Calculated mean nearest-neighbour distance, energy above the bulk and minimum direct gap of single layers

The following table gives calculated values of mean nearest-neighbour distance, energy above the bulk and minimum direct gap for 7 single layers. The calculations were carried out in the unnamed plane-wave code at the r2SCAN+D3(BJ)-ATM level.

```
crystal  mean nearest-neighbour distance (Å)  energy above the bulk (J/m²)  minimum direct gap (eV)
GeSbTe3                               2.6532                         0.252                     1.41
Ga2TeSe                               2.4973                         0.213                     1.74
GaInTe2                               2.6843                         0.203                     1.79
V2Pd3S8                               2.1730                         0.399                     2.00
Sn2O3                                 2.0706                         0.286                     2.44
CaCdBr4                               2.8138                         0.150                     4.10
LuYCl6                                2.5956                         0.132                     5.64
```

On the whole, the mean nearest-neighbour distance is smaller where the energy above the bulk is higher, even if not every pair of crystals follows this pattern. One pair that departs from this trend is GaInTe2 and LuYCl6. Although the energy above the bulk of GaInTe2 is higher (0.203 J/m² compared with 0.132 J/m²), its mean nearest-neighbour distance of 2.6843 Å is larger than the 2.5956 Å found for LuYCl6. The calculated energy above the bulk reaches its largest value for V2Pd3S8, namely 0.399 J/m², and its smallest for LuYCl6, namely 0.132 J/m².